## A table of density of states near the Fermi level and work function for films that contain titanium

Using VASP at the PBE level, the density of states near the Fermi level and work function were worked out for 12 films that contain titanium, as the table shows. Before these calculations, the crystal structures had been relaxed with PBEsol.

```
crystal          crystal structure    film  DOS within 0.2 eV of the Fermi level (states/eV per atom)  work function (eV)
Ti3Sn(0001)               P6_3/mmc   9.4 Å                                                        1.5               4.307
HfTi3N2(010)                  Amm2   3.5 Å                                                        0.8               3.748
TiTaSi2Ge2(100)                 C2   8.5 Å                                                        0.6               4.264
TiMoSi4(110)                  F222   4.0 Å                                                        0.6               4.278
Ti3CN2(10-10)                P-3m1  10.4 Å                                                        0.4               3.807
ZrTiSi2(100)                Pmn2_1   5.5 Å                                                        0.5               3.867
TiGa(101)                   P4/mmm   9.1 Å                                                        1.1               4.307
TiGe2(010)                    Fddd  10.7 Å                                                        0.5               4.536
TiMo6(100)                    C2/m   8.9 Å                                                        0.7               4.027
ZrTiSi4(010)                  Amm2   9.0 Å                                                        0.5               4.370
ZrTiC2(010)                   Pmmn   9.0 Å                                                        0.2               4.077
TiSi(100)                     Cmmm   5.4 Å                                                        0.9               3.877
```

No crystal in the table exceeded the work function of TiGe2(010), which came to 4.536 eV, and none fell below the 3.748 eV of HfTi3N2(010). The work functions did not follow the densities of states near the Fermi level in any evident way.